**Crystals that contain sulfur: formation energy, melting point and band gap**

The following values of the formation energy, melting point and band gap refer to 12 crystals that contain sulfur and were obtained from r2SCAN calculations performed with VASP. A machine-learned potential gave a first melting point, which was then corrected to r2SCAN.

| crystal | structure | formation energy (eV/atom) | melting point (K) | band gap (eV) |
|---|---|---|---|---|
| HgS | wurtzite | -0.19 | 802 | 0.0 |
| HgS | zinc blende | -0.19 | 788 | 0.0 |
| Rh3Pb2S2 | R-3m | -0.47 | 1149 | 0.0 |
| InAgS2 | I-42d | -0.58 | 1204 | 0.8 |
| AgGaS2 | I-42d | -0.64 | 1297 | 1.5 |
| InTlS2 | R-3m | -0.70 | 1006 | 1.0 |
| CdS | zinc blende | -0.80 | 1515 | 1.5 |
| CdS | wurtzite | -0.80 | 1554 | 1.6 |
| AlAgS2 | I-42d | -0.92 | 1346 | 2.5 |
| MgS | wurtzite | -1.66 | 1807 | 4.2 |
| MgS | rock salt | -1.68 | 2080 | 3.4 |
| SrS | rock salt | -2.47 | 2632 | 2.9 |

The melting point ranges from 788 K for HgS (zinc blende) to 2632 K for SrS. In general, a higher melting point goes together with a lower formation energy in this set, although the relation is not strict. An exception is InAgS2 compared with InTlS2: its melting point is higher, 1204 K against 1006 K, yet its formation energy, -0.58 eV/atom, is higher than the -0.70 eV/atom of InTlS2.